Density, volume per atom and formation energy in crystals of two elements

This entry collects density, volume per atom and formation energy for 16 crystals of two elements. None of the values is measured: I calculated all of them in ABINIT with LDA.

```
crystal	structure	density (g/cm³)	volume per atom (Å³)	formation energy (eV/atom)
AgIr3	P4/mmm	19.8	14.36	0.206
V3Au	Pm-3n	10.7	13.52	-0.097
TaV3	Fm-3m	10.1	13.72	0.042
WS2	CdI2 type	8.1	16.89	-0.737
NbC	rock salt	8.0	10.86	-0.635
Zr2Fe	I4/mcm	7.6	17.46	-0.207
Ti2Fe	I4/mcm	6.0	13.96	-0.255
VC	NiAs type	5.8	8.95	-0.287
Al3Ag	P4/mmm	5.0	15.78	-0.041
Sc2Fe	I4/mcm	4.7	17.06	-0.137
Al2O3	R-3c	4.1	8.26	-3.475
TiAl	P4/mmm	4.1	15.27	-0.429
LiBr	CsCl type	3.6	19.85	-1.549
BN	wurtzite	3.6	5.76	-1.593
AlN	wurtzite	3.4	10.15	-1.783
SiO2	P6_422	2.5	13.40	-3.157
```

Where one crystal has a higher formation energy than another, its density is usually higher too. The tendency does not hold for Sc2Fe and WS2: with -0.137 eV/atom the formation energy of Sc2Fe is higher than the -0.737 eV/atom of WS2, while the density of Sc2Fe, 4.7 g/cm³, is lower than that of WS2, 8.1 g/cm³. Of the crystals listed, AgIr3 has the highest formation energy, 0.206 eV/atom, and Al2O3 the lowest, -3.475 eV/atom.